### How films that contain cadmium compare in ionisation energy, mean nearest-neighbour distance, surface energy and electron affinity

The ionisation energy, mean nearest-neighbour distance, surface energy and electron affinity of 7 films that contain cadmium fill the table below. None of these numbers is measured. SIESTA computes them all with PBEsol+D3(BJ).

| crystal | crystal structure | film | ionisation energy (eV) | mean nearest-neighbour distance (Å) | surface energy (J/m²) | electron affinity (eV) |
|---|---|---|---|---|---|---|
| Cd2TeSe(100) | Pmn2_1 | 4.4 Å | 5.79 | 2.6378 | 0.463 | 3.34 |
| ZnCdSe2(11-20) | R3m | 6.2 Å | 5.57 | 2.4714 | 0.683 | 3.72 |
| CdS(11-20) | wurtzite | 8.3 Å | 6.10 | 2.4696 | 0.659 | 4.01 |
| Cd2HgS3(11-20) | P3m1 | 4.1 Å | 5.69 | 2.4546 | 0.593 | 3.67 |
| CdZnS2(11-20) | P3m1 | 5.9 Å | 6.17 | 2.3452 | 0.707 | 3.64 |
| Zn3Cd2S5(11-20) | R3m | 7.8 Å | 6.26 | 2.3313 | 0.708 | 3.81 |
| ZnCdO2(100) | Pmn2_1 | 5.1 Å | 5.60 | 1.9897 | 1.436 | 4.57 |

The highest surface energy belongs to ZnCdO2(100) (1.436 J/m²) and the lowest to Cd2TeSe(100) (0.463 J/m²). Crystals with a larger mean nearest-neighbour distance mostly have a lower surface energy. Compare ZnCdSe2(11-20) with Cd2HgS3(11-20). The mean nearest-neighbour distance is larger for ZnCdSe2(11-20), 2.4714 Å against 2.4546 Å, and still the surface energy of ZnCdSe2(11-20) is higher: 0.683 J/m² against 0.593 J/m². On average, the surface energy comes to 0.883 J/m² for the 4 crystals that contain zinc and to 0.572 J/m² for the rest.